**Density of states near the Fermi level and work function for a set of films with (100) faces**

This table lists the density of states near the Fermi level and work function of 9 films with (100) faces, which I calculated with AM05 in SIESTA. The geometries were relaxed with PBEsol in a separate step before I ran these calculations.

| crystal | crystal structure | film | DOS within 0.2 eV of the Fermi level (states/eV per atom) | work function (eV) |
|---|---|---|---|---|
| NbMo(100) | Cmmm | 8.0 Å | 1.1 | 3.2 |
| NiPdSi2(100) | Pmn2_1 | 6.8 Å | 0.4 | 4.5 |
| HfTiN(100) | Pmn2_1 | 7.8 Å | 0.8 | 2.6 |
| InNi2Sb(100) | Pmn2_1 | 7.6 Å | 0.6 | 4.3 |
| BaPtSi3(100) | I4mm | 4.4 Å | 0.5 | 3.2 |
| Ag3Sn(100) | Pmmn | 7.2 Å | 0.3 | 4.3 |
| In4Au(100) | C2/m | 9.1 Å | 0.3 | 3.9 |
| La3Sc(100) | Imm2 | 3.6 Å | 2.7 | 1.8 |
| LaFeGe3(100) | I4mm | 6.5 Å | 0.8 | 3.7 |

On the whole, a higher density of states near the Fermi level goes with a smaller work function in this table. Compare NbMo(100) with HfTiN(100). With 1.1 states/eV per atom against 0.8 states/eV per atom, NbMo(100) has a higher density of states near the Fermi level, yet its work function of 3.2 eV is larger than the 2.6 eV of HfTiN(100).